Computed density of states near the Fermi level and work function of films with (100) faces that contain molybdenum

Here we have 8 films with (100) faces that contain molybdenum. Their density of states near the Fermi level and work function were computed with LDA, using VASP 6.6.1. For the structures, we relied on a prior relaxation with PBEsol.

```json
[
  {"crystal": "MoGe2(100)", "crystal structure": "Pnma", "film": "12.6 Å", "DOS within 0.2 eV of the Fermi level (states/eV per atom)": 0.5, "work function (eV)": 5.0},
  {"crystal": "MoP2(100)", "crystal structure": "C2/m", "film": "7.4 Å", "DOS within 0.2 eV of the Fermi level (states/eV per atom)": 0.4, "work function (eV)": 4.9},
  {"crystal": "RuMoGe2(100)", "crystal structure": "P2_1", "film": "14.7 Å", "DOS within 0.2 eV of the Fermi level (states/eV per atom)": 0.7, "work function (eV)": 4.8},
  {"crystal": "WMoSi4(100)", "crystal structure": "C2/m", "film": "15.6 Å", "DOS within 0.2 eV of the Fermi level (states/eV per atom)": 0.3, "work function (eV)": 4.7},
  {"crystal": "TaWMo(100)", "crystal structure": "I4mm", "film": "9.5 Å", "DOS within 0.2 eV of the Fermi level (states/eV per atom)": 1.0, "work function (eV)": 4.5},
  {"crystal": "ReMo2(100)", "crystal structure": "Fmmm", "film": "6.2 Å", "DOS within 0.2 eV of the Fermi level (states/eV per atom)": 0.6, "work function (eV)": 4.3},
  {"crystal": "NbMo2(100)", "crystal structure": "Fmmm", "film": "4.8 Å", "DOS within 0.2 eV of the Fermi level (states/eV per atom)": 1.5, "work function (eV)": 4.2},
  {"crystal": "Ti2Mo3(100)", "crystal structure": "C2/m", "film": "19.0 Å", "DOS within 0.2 eV of the Fermi level (states/eV per atom)": 1.1, "work function (eV)": 3.7}
]
```

- The work function and the density of states near the Fermi level tend to move in opposite directions: where the work function is larger, the density of states near the Fermi level is mostly lower.
- The tendency does not hold for MoGe2(100) compared with WMoSi4(100). Although the work function of MoGe2(100) is larger, at 5.0 eV against 4.7 eV, its density of states near the Fermi level of 0.5 states/eV per atom is higher than the 0.3 states/eV per atom of WMoSi4(100).
- Looking at the density of states near the Fermi level, NbMo2(100) sits at the top with 1.5 states/eV per atom, while WMoSi4(100) is at the bottom with 0.3 states/eV per atom.